Electron affinity, minimum direct gap and mean nearest-neighbour distance of single layers

This table lists electron affinity, minimum direct gap and mean nearest-neighbour distance for 9 single layers, all calculated with rVV10 in Quantum ESPRESSO.

\begin{tabular}{lrrr}
\hline
crystal & electron affinity (eV) & minimum direct gap (eV) & mean nearest-neighbour distance (Å) \\
\hline
AlN & 2.7 & 3.442 & 1.81 \\
BAs & 4.2 & 0.770 & 1.97 \\
MoS2 & 4.5 & 1.625 & 2.43 \\
MgCl2 & 2.5 & 5.858 & 2.52 \\
InS & 4.9 & 1.651 & 2.57 \\
WSe2 & 3.7 & 1.506 & 2.57 \\
HfSe2 & 5.0 & 1.486 & 2.71 \\
Sb2S3 & 5.4 & 1.113 & 2.75 \\
YBiI6 & 3.7 & 2.937 & 3.06 \\
\hline
\end{tabular}

The range of minimum direct gap runs from 0.770 eV for BAs up to 5.858 eV for MgCl2. Minimum direct gap and electron affinity mostly pull in opposite directions in this table.

It doesn't hold for InS compared with BAs. Its minimum direct gap is larger (1.651 eV against 0.770 eV), yet its electron affinity, at 4.9 eV, is larger than that of BAs, at 4.2 eV. WSe2 and HfSe2 show that matching minimum direct gap doesn't mean matching electron affinity: 1.506 eV and 1.486 eV for minimum direct gap, but 3.7 eV and 5.0 eV for electron affinity.